For 8 crystals of space group Cm that contain hydrogen, the table lists formation energy and band gap. These are calculated values, obtained with PBE in VASP 6.6.1. I worked out the mean atomic mass from each formula, so it isn't a product of the calculations.

```
crystal     formation energy (eV/atom)  mean atomic mass (u)  band gap (eV)
TiMoH                           −0.130                  48.3          0.000
VMoH                            −0.095                  49.3          0.000
NaSn2HO5                        −1.391                  37.9          0.000
Na5Sb5P6H2                      −0.072                  50.6          0.431
MnH4BrClO2                      −1.027                  22.9          1.936
NaZr2HO5                        −2.643                  31.8          2.868
CsAgH4SO5                       −1.112                  29.7          3.054
CsKH4SO5                        −1.368                  24.0          3.794
```

Averaged over the 5 crystals that contain oxygen, the band gap is 2.330 eV. For the others it is 0.144 eV. In most cases a higher mean atomic mass goes with a smaller band gap, although there are exceptions. Take Na5Sb5P6H2 and TiMoH, which do not fit: the mean atomic mass of Na5Sb5P6H2 is higher (50.6 u, against 48.3 u for TiMoH), whilst its band gap is larger (0.431 eV, against 0.000 eV). Likewise, CsAgH4SO5 has a mean atomic mass of 29.7 u and MnH4BrClO2 one of 22.9 u, so the mean atomic mass of CsAgH4SO5 is higher. Even so, the band gap of CsAgH4SO5 (3.054 eV) is larger than that of MnH4BrClO2 (1.936 eV).